# Calculated distance to the site's neighbours and change in volume per atom of point defects in crystals that contain niobium

The table below lists the distance to the site's neighbours and change in volume per atom of 14 point defects in crystals that contain niobium, as calculated with SevenNet-l3i5 in SevenNet.

\begin{tabular}{lrrrr}
\hline
crystal & crystal structure & defect & mean distance to neighbours (Å) & change in volume (\%) \\
\hline
Li2TaNbO6 & R3 & Mo-doped, cell of 40 atoms & 2.008 & -0.36 \\
Ta2Nb4C3 & P-3m1 & 25\% Mn & 2.024 & -2.73 \\
K3TaNb2O9 & Cm & 5.56\% N & 2.025 & 1.47 \\
Ca2Nb2O7 & Fd-3m & Sn-doped, cell of 44 atoms & 2.067 & 0.13 \\
Ta5NbC3 & Cm & 10\% V & 2.079 & -1.22 \\
TaNb7N8 & Pmm2 & 14.3\% V & 2.178 & -1.44 \\
NbMoN2 & Pmm2 & 25\% C & 2.217 & 1.13 \\
NaNbO3 & R3c & 12.5\% Zn & 2.236 & -1.73 \\
HfNb2CN2 & P-3m1 & O-doped, cell of 24 atoms & 2.342 & -0.74 \\
NbN & NiAs type & Cl-doped, cell of 36 atoms & 2.423 & 2.29 \\
La2TaNbO8 & C2 & Y-doped, cell of 24 atoms & 2.426 & -2.57 \\
Nb3Te & Pm-3n & 25\% Se & 2.889 & -2.34 \\
Nb3Pt & Pm-3n & Au-doped, cell of 32 atoms & 2.945 & 0.30 \\
Ta3Nb3Ru2C4 & P-3m1 & 16.7\% Ge & 2.963 & 0.77 \\
\hline
\end{tabular}

No clear tendency links the change in volume per atom with the distance to the site's neighbours in this set of crystals. Of the crystals in the table, Ta3Nb3Ru2C4 with 16.7% Ge has the largest distance to the site's neighbours, at 2.963 Å, and Mo-doped Li2TaNbO6 the smallest, at 2.008 Å.